# Density and volume per atom for a set of crystals of two elements

We computed the density and volume per atom of 9 crystals of two elements with PBE+D3(BJ) in VASP. The values are listed below. The mean atomic mass is given for reference. It depends only on the formula and was not computed.

| crystal | structure | density (g/cm³) | mean atomic mass (u) | volume per atom (Å³) |
|---|---|---|---|---|
| LiB8 | P6/mmm | 2.69 | 10.38 | 6.4 |
| LiAg | CsCl type | 6.53 | 57.41 | 14.6 |
| YSi2 | P6/mmm | 4.36 | 48.36 | 18.4 |
| CaSe | rock salt | 3.90 | 59.52 | 25.4 |
| TiAl | P4/mmm | 4.00 | 37.42 | 15.5 |
| SnSe | P2_1/m | 5.75 | 98.84 | 28.5 |
| PN | CsCl type | 4.07 | 22.49 | 9.2 |
| BaSn5 | P6/mmm | 6.87 | 121.81 | 29.5 |
| InAs | zinc blende | 5.51 | 94.87 | 28.6 |

In most cases, a higher density goes together with a higher mean atomic mass. LiAg is an exception to this trend: its density is higher than that of InAs (6.53 g/cm³ against 5.51 g/cm³), yet its mean atomic mass is lower (57.41 u against 94.87 u). The lower density of InAs comes from the room its atoms take up: the volume per atom is 28.6 Å³, while that of LiAg is 14.6 Å³. As density is mean atomic mass over volume per atom, this outweighs the heavier atoms of InAs.